For 18 crystals that contain lutetium we computed the longitudinal speed of sound, elastic constant C11, Debye temperature and mean nearest-neighbour distance at the PBEsol level in VASP. The results are given in the following table.

| crystal | structure | longitudinal speed of sound (km/s) | C11 (GPa) | elastic Debye temperature (K) | mean nearest-neighbour distance (Å) |
|---|---|---|---|---|---|
| LuAl3C3 | P6_3/mmc | 8.0 | 375 | 719.36 | 2.08 |
| LuAlO3 | R3m | 6.5 | 276 | 506.04 | 1.92 |
| LuAlIn2O6 | R3 | 6.1 | 318 | 468.53 | 2.00 |
| Lu2GaInO6 | R3 | 5.6 | 293 | 410.40 | 2.06 |
| LuScO3 | P3m1 | 5.4 | 288 | 337.80 | 2.14 |
| Lu3InC | Pm-3m | 4.4 | 211 | 328.76 | 2.56 |
| Lu2O3 | P-4m2 | 4.6 | 206 | 316.76 | 2.21 |
| LuNi2 | cubic Laves | 4.4 | 204 | 315.71 | 2.61 |
| Lu3TlC | Pm-3m | 4.1 | 212 | 307.92 | 2.55 |
| LuPd3 | Cu3Au type | 4.4 | 216 | 303.86 | 2.83 |
| Lu3MgO | Pm-3m | 4.1 | 150 | 298.24 | 2.52 |
| RbLuS2 | R-3m | 4.1 | 95 | 271.08 | 2.83 |
| LuAuSn | half-Heusler | 3.7 | 148 | 233.96 | 2.84 |
| LuIn2Si | P4/mmm | 3.7 | 117 | 233.94 | 2.98 |
| LuYMgOs | F-43m | 3.8 | 135 | 220.25 | 2.99 |
| LuPtBi | half-Heusler | 3.5 | 162 | 210.55 | 2.84 |
| LuIn3 | Cu3Au type | 3.3 | 98 | 203.90 | 3.20 |
| LiLuCu2 | Heusler | 3.0 | 79 | 83.83 | 2.75 |

Of all the crystals listed, LuAl3C3 has the highest Debye temperature at 719.36 K, while LiLuCu2 has the lowest at 83.83 K. There is a tendency for a higher longitudinal speed of sound to come with a higher Debye temperature, with some exceptions. The trend does not hold for LuYMgOs and LuAuSn. The longitudinal speed of sound is 3.8 km/s for LuYMgOs and 3.7 km/s for LuAuSn, while the Debye temperature is 220.25 K for LuYMgOs, which is lower than the 233.96 K of LuAuSn. The mean Debye temperature is 564.64 K for the group of 3 crystals that contain aluminium, against 271.80 K outside that group.